# Table of effective electron mass and minimum direct gap for crystals that contain oxygen

This table lists the effective electron mass and minimum direct gap of 10 crystals that contain oxygen, calculated with rSCAN in VASP 6.6.1. All geometries were relaxed with r2SCAN first, and the values here were calculated on those. The mean atomic mass is taken from the formula rather than from the calculations.

| crystal | structure | mean atomic mass (u) | electron mass (mₑ) | minimum direct gap (eV) |
|---|---|---|---|---|
| TaAlPb2O6 | Fm-3m | 71.83 | 0.282 | 3.2 |
| ScBiO3 | P-3m1 | 60.39 | 0.560 | 2.4 |
| HfGeO4 | C2/m | 52.52 | 0.482 | 4.5 |
| HfSi2PbO8 | P3 | 47.49 | 1.272 | 2.3 |
| BaHfAl2O6 | P4/mmm | 46.58 | 0.582 | 3.0 |
| Zr3GeO8 | Pmmm | 39.52 | 1.006 | 1.6 |
| TiRuO3 | R3c | 39.39 | 1.456 | 0.6 |
| Sr2MgGe2O7 | P-42_1m | 38.07 | 0.422 | 4.4 |
| Si3SnO8 | P-4m2 | 27.58 | 0.753 | 4.3 |
| ZnAl2O4 | spinel | 26.19 | 0.369 | 4.8 |

The minimum direct gap ranges from 0.6 eV for TiRuO3 up to 4.8 eV for ZnAl2O4. Crystals with a larger minimum direct gap tend to have a smaller effective electron mass. Compare HfGeO4 with TaAlPb2O6. Although the minimum direct gap of HfGeO4 is larger (4.5 eV against 3.2 eV), its effective electron mass is larger, at 0.482 mₑ against 0.282 mₑ.